The values in the following table are the minimum direct gaps of 13 crystals of space group P2/m. I obtained them from SCAN calculations carried out in VASP 6.6.1. Before these calculations I relaxed the crystal structures with a different method, PBE. Mean atomic masses are taken from the formula of each crystal. They are not calculated results.

```json
[
  {"crystal": "GeSn3O8", "minimum direct gap (eV)": 1.2, "mean atomic mass (u)": 46},
  {"crystal": "SrLi8CdB4O12", "minimum direct gap (eV)": 4.0, "mean atomic mass (u)": 19},
  {"crystal": "Ti3GeO8", "minimum direct gap (eV)": 2.0, "mean atomic mass (u)": 29},
  {"crystal": "ZrSi2GeO8", "minimum direct gap (eV)": 1.9, "mean atomic mass (u)": 29},
  {"crystal": "Sc7GaN8", "minimum direct gap (eV)": 0.6, "mean atomic mass (u)": 31},
  {"crystal": "Si2GeSnO8", "minimum direct gap (eV)": 2.8, "mean atomic mass (u)": 31},
  {"crystal": "LaLuF6", "minimum direct gap (eV)": 7.4, "mean atomic mass (u)": 53},
  {"crystal": "SrLi8MgB4O12", "minimum direct gap (eV)": 5.1, "mean atomic mass (u)": 15},
  {"crystal": "SrCaLi8B4O12", "minimum direct gap (eV)": 5.0, "mean atomic mass (u)": 16},
  {"crystal": "Hf3GeO8", "minimum direct gap (eV)": 2.8, "mean atomic mass (u)": 61},
  {"crystal": "Zr3GeO8", "minimum direct gap (eV)": 2.7, "mean atomic mass (u)": 40},
  {"crystal": "Sc7InN8", "minimum direct gap (eV)": 0.8, "mean atomic mass (u)": 34},
  {"crystal": "HfSi2GeO8", "minimum direct gap (eV)": 2.4, "mean atomic mass (u)": 36}
]
```

The minimum direct gap ranges from 0.6 eV for Sc7GaN8 to 7.4 eV for LaLuF6. I find no clear connection between minimum direct gap and mean atomic mass among these crystals.